**Electron affinity, ionisation energy and mean nearest-neighbour distance of films with (111) faces**

Below are 9 films with (111) faces. For each, the table gives electron affinity, ionisation energy and mean nearest-neighbour distance as calculated with PBEsol in Quantum ESPRESSO 7.5.

| crystal | crystal structure | film | electron affinity (eV) | ionisation energy (eV) | mean nearest-neighbour distance (Å) |
|---|---|---|---|---|---|
| CdF2(111) | fluorite | 6.2 Å | 5.0 | 8.2 | 2.34 |
| MoO2(111) | – | 8 Å, O at the surface | 4.5 | 4.7 | 2.10 |
| Li8Cu2O5(111) | – | 13 Å, Cu at the surface | 3.8 | 3.9 | 1.99 |
| Mg2Sn(111) | antifluorite | 3.9 Å | 3.3 | 3.7 | 2.86 |
| Na3LiO2(111) | – | 13 Å, Li at the surface | 2.1 | 4.3 | 2.37 |
| BaCl2(111) | fluorite | 4.2 Å | 1.8 | 7.0 | 3.15 |
| Na2Li8O5(111) | – | 13 Å, Na at the surface | 1.5 | 1.7 | 2.00 |
| Rb2Se(111) | antifluorite | 4.6 Å | 1.3 | 3.1 | 3.44 |
| KNa3O2(111) | – | 13 Å, K at the surface | 1.0 | 1.6 | 2.42 |

CdF2(111) has the highest ionisation energy in the table, 8.2 eV. KNa3O2(111) has the lowest ionisation energy, 1.6 eV. There is a tendency here. Crystals with a larger electron affinity usually have a higher ionisation energy. An example that breaks the trend is Li8Cu2O5(111), whose electron affinity of 3.8 eV is larger than the 1.8 eV of BaCl2(111), but whose ionisation energy of 3.9 eV is lower than the 7.0 eV of BaCl2(111). The mean ionisation energy is 2.5 eV over the 3 crystals that contain sodium. Over the others it is 5.1 eV.